Crystals of space group P-6m2, with maximum atomic spin moment, density of states near the Fermi level and Fermi velocity

Calculated maximum atomic spin moment, density of states near the Fermi level and Fermi velocity are tabulated for 13 crystals of space group P-6m2. Calculations were done with PBE in SIESTA. No calculation was needed for the mean atomic mass, which follows directly from the formula.

| crystal | max. spin moment of an atom (μB) | DOS within 0.2 eV of the Fermi level (states/eV per atom) | mean atomic mass (u) | mean Fermi velocity (×10⁵ m/s) |
|---|---|---|---|---|
| Co3Rh | 1.773 | 0.995 | 69.9 | 3.3 |
| NiCuPt2 | 0.829 | 1.378 | 128.1 | 2.7 |
| Fe2BiP | 1.325 | 1.261 | 87.9 | 2.1 |
| TaFeN2 | 3.051 | 0.354 | 66.2 | 1.9 |
| TaNiN2 | 0.697 | 0.845 | 66.9 | 1.7 |
| CoAg3 | 1.853 | 0.732 | 95.6 | 4.3 |
| RuBC | 0.870 | 0.720 | 41.3 | 3.9 |
| Ni2CuPt | 0.601 | 1.434 | 94.0 | 2.5 |
| FeCo3 | 2.545 | 0.977 | 58.2 | 2.7 |
| MnBC | 3.391 | 0.290 | 25.9 | 4.8 |
| TaMnN2 | 2.530 | 0.563 | 66.0 | 2.2 |
| AlCo3 | 1.648 | 0.778 | 50.9 | 2.9 |
| Co2NiCu | 1.700 | 0.918 | 60.0 | 3.2 |

A larger maximum atomic spin moment mostly goes with a lower density of states near the Fermi level here. Against this trend, the density of states near the Fermi level of FeCo3 (0.977 states/eV per atom) is higher than that of RuBC (0.720 states/eV per atom), even though the maximum atomic spin moment of FeCo3 (2.545 μB) is larger than that of RuBC (0.870 μB).